For 9 point defects in crystals that contain vanadium, the change in volume per atom and distance to the site's neighbours were calculated in MACE at the MACE-MPA-0 level and are listed below.

```
crystal  crystal structure                      defect  change in volume (%)  mean distance to neighbours (Å)
VWC2                  Pmm2                       25% B                   1.8                           2.1637
BiVO4               I4_1/a  Hf-doped, cell of 24 atoms                  -4.7                           2.2530
VCoSi         half-Heusler                    12.5% Pd                   1.9                           2.4927
VFeRu2             Heusler  Ta-doped, cell of 32 atoms                   1.3                           2.6510
ZrV2           cubic Laves                      25% Hf                  -0.6                           3.0668
NbVO4              P-42_1m                     6.25% H                   0.9                           2.1539
HfVSi               P4/nmm                      25% Zr                   0.9                           2.7344
VAl                 P4/mmm                    12.5% Ga                  -0.3                           2.7340
VInO4                 Cmcm                      25% Sn                  -1.8                           2.1117
```

No clear relation between change in volume per atom and distance to the site's neighbours shows up in this table. For the 3 entries that contain oxygen, the mean change in volume per atom comes to -1.9 %. For the rest it is 0.8 %. Of all entries, VCoSi with 12.5% Pd has the largest change in volume per atom at 1.9 %, while Hf-doped BiVO4 has the smallest at -4.7 %.